Defect formation energy and gap between filled and empty levels computed for selenium vacancies in crystals that contain selenium

Calculations with PBEsol in Quantum ESPRESSO give the defect formation energy and gap between filled and empty levels of the 9 selenium vacancies in crystals that contain selenium shown in the table.

\begin{tabular}{lrrrr}
\hline
crystal & crystal structure & defect & defect formation energy (eV) & gap between filled and empty levels (eV) \\
\hline
Zn4CdTeSe4 & R3m & Se vacancy (site 1 of 4), cell of 29 atoms & 2.948 & 0.000 \\
Sn3TeSe2 & P-3m1 & Se vacancy, cell of 23 atoms & 2.213 & 0.000 \\
LiAsSe2 & C2/m & Se vacancy (6-fold site), cell of 31 atoms & 1.127 & 0.100 \\
BiSbTeSe2 & – & Se vacancy (next to 1 Bi and 2 Sb), sheet, cell of 19 atoms & 1.363 & 0.351 \\
BaCu2Se2 & I4/mmm & Se vacancy, cell of 24 atoms & 2.569 & 0.474 \\
Cd6TeSe5 & R3 & Se vacancy (site 3 of 3), cell of 23 atoms & 2.718 & 0.978 \\
WTeSe & – & Se vacancy, sheet, cell of 35 atoms & 3.174 & 1.153 \\
Zn2Cd2Se3S & Pm & Se vacancy (site 3 of 3), cell of 31 atoms & 3.216 & 1.326 \\
Mg3Zn3Se5O & R3 & Se vacancy (site 2 of 3), cell of 23 atoms & 3.105 & 1.667 \\
\hline
\end{tabular}

A larger gap between filled and empty levels mostly goes with a higher defect formation energy in this table. An exception: the Se vacancy in BiSbTeSe2 has a larger gap between filled and empty levels than the Se vacancy in Zn4CdTeSe4 (0.351 eV and 0.000 eV), but the defect formation energy of the Se vacancy in BiSbTeSe2, 1.363 eV, is lower than that of the Se vacancy in Zn4CdTeSe4, 2.948 eV. Split the table into the 3 crystals that contain zinc and the rest. The mean defect formation energy is 3.090 eV for the first group and 2.194 eV for the second. Reading down the defect formation energy column, the highest value is that of the Se vacancy in Zn2Cd2Se3S, 3.216 eV, and the lowest value is that of the Se vacancy in LiAsSe2, 1.127 eV.

All defects are taken as neutral. Their energies are given for exchange of atoms with the pure elements.